Table of density, formation energy and mean nearest-neighbour distance for a set of crystals of space group C222

This report covers 20 crystals of space group C222. Their density, formation energy and mean nearest-neighbour distance were obtained from PBEsol calculations carried out in VASP 6.6.1 and are given in the following table. The mean atomic mass is given by the composition and is therefore independent of the calculations reported here.

```
crystal,density (g/cm³),mean atomic mass (u),formation energy (eV/atom),mean nearest-neighbour distance (Å)
AlSi2O6,2.19,19.91,-2.61,1.63
ZrTi3Si8,4.40,38.29,-0.64,2.56
Ti3NbSi8,4.58,38.43,-0.67,2.53
Al8Cu3Ru,4.75,42.30,-0.24,2.52
La2Mg5Cd3,4.81,73.66,-0.09,2.95
ZrV3Si8,4.83,39.06,-0.53,2.51
Ti2SiGe,5.09,49.11,-0.35,2.50
Ga2InAs3,5.42,79.84,-0.26,2.49
La4Te2S3O,5.58,92.30,-2.06,2.76
Ge2BiSb3Te8,6.61,124.31,-0.01,2.97
HfNb3O8,6.63,48.77,-2.81,2.01
ZrHf2NbO8,6.77,55.76,-3.31,2.04
Mg3Cu2Ag3,6.82,65.45,-0.10,2.73
CuPdSn8,7.94,111.96,-0.16,2.76
Ga8AgPt,8.08,86.07,-0.13,2.60
Hf3WO8,8.73,70.61,-3.06,2.03
SiGePb2,8.85,128.78,0.38,2.87
TaV2Ge6,8.95,79.85,-0.27,2.58
Al4Cu2W3,10.08,87.39,0.26,2.59
AgAuPb8,11.56,196.24,0.02,2.94
```

- Where the formation energy is higher, the mean nearest-neighbour distance is usually larger too.
- Al8Cu3Ru and La4Te2S3O form an exception: the higher formation energy belongs to Al8Cu3Ru (−0.24 eV/atom, compared with −2.06 eV/atom), whereas its mean nearest-neighbour distance (2.52 Å) is smaller than that of La4Te2S3O (2.76 Å).
- The tendency is not followed by Ga2InAs3 and ZrTi3Si8 either. For Ga2InAs3 the formation energy is −0.26 eV/atom and for ZrTi3Si8 it is −0.64 eV/atom, so that Ga2InAs3 has the higher formation energy. Its mean nearest-neighbour distance, however, is smaller: 2.49 Å for Ga2InAs3 against 2.56 Å for ZrTi3Si8.
- Among all entries, the formation energy is highest for SiGePb2, with 0.38 eV/atom, and lowest for ZrHf2NbO8, with −3.31 eV/atom.